**Crystals of space group P4_2/m: density, formation energy and lattice parameter a from calculations**

For 6 crystals of space group P4_2/m we calculated the density, formation energy and lattice parameter a with MACE-MPA-0 in MACE, and the table collects the results. Keep in mind that the mean atomic mass comes from the formula, not from the calculations.

| crystal | density (g/cm³) | formation energy (eV/atom) | mean atomic mass (u) | a (Å) |
|---|---|---|---|---|
| LaScAlBiO6 | 7.0 | −2.9216 | 51.58 | 5.558 |
| BaSrZrTiO6 | 5.5 | −3.3080 | 46.00 | 5.804 |
| BaSrZrHfO6 | 6.7 | −3.4510 | 59.07 | 5.905 |
| PdS | 6.4 | −0.3584 | 69.24 | 6.496 |
| SrCaZrTiO6 | 4.6 | −3.3087 | 36.28 | 5.640 |
| BaSrZrSnO6 | 6.1 | −2.8797 | 53.09 | 5.889 |

In general, a higher mean atomic mass comes with a larger lattice parameter a in this table, with some exceptions. LaScAlBiO6 and BaSrZrTiO6 go against the trend. LaScAlBiO6 has the higher mean atomic mass of the two (51.58 u versus 46.00 u), but its lattice parameter a of 5.558 Å is smaller than the 5.804 Å we get for BaSrZrTiO6.